Computed mean nearest-neighbour distance and density for crystals of space group P4/mmm

This table gives calculated values, not measured ones: the mean nearest-neighbour distance and density of 15 crystals of space group P4/mmm, obtained with PBE+U in SIESTA 5.4.2.

\begin{tabular}{lrr}
\hline
crystal & mean nearest-neighbour distance (Å) & density (g/cm³) \\
\hline
SrCaHf2O6 & 2.227 & 6.868 \\
Ba3HfTi2O9 & 2.193 & 6.669 \\
Ba3Ti2SnO9 & 2.193 & 6.200 \\
Sr2HfTiO6 & 2.162 & 6.176 \\
Ba2ZrTiO6 & 2.216 & 5.939 \\
Sr3Ti2SnO9 & 2.154 & 5.292 \\
Cs2CuBiF6 & 2.424 & 5.119 \\
Ti2Ge3SnO9 & 2.110 & 5.112 \\
Sr2ZrTiO6 & 2.178 & 5.030 \\
Sr3ZrTi2O9 & 2.155 & 4.993 \\
Cs2CuSbF6 & 2.380 & 4.562 \\
SrCaTi2O6 & 2.122 & 4.357 \\
Cs2BaV4O12 & 1.931 & 3.430 \\
Cs2SrV4O12 & 1.918 & 3.401 \\
Cs2CaV4O12 & 1.908 & 3.345 \\
\hline
\end{tabular}

Cs2CaV4O12 marks the lower end of the density values with 3.345 g/cm³, and SrCaHf2O6 the upper end with 6.868 g/cm³. Where the mean nearest-neighbour distance is larger, the density is mostly higher too. The tendency does not hold between Cs2CuSbF6 and Sr2HfTiO6: the mean nearest-neighbour distance is 2.380 Å for Cs2CuSbF6 and 2.162 Å for Sr2HfTiO6, but the density is 4.562 g/cm³ for Cs2CuSbF6 and 6.176 g/cm³ for Sr2HfTiO6, so Cs2CuSbF6 has the lower density. Among the 3 crystals that contain vanadium, the mean density is 3.392 g/cm³, against 5.526 g/cm³ for all other entries.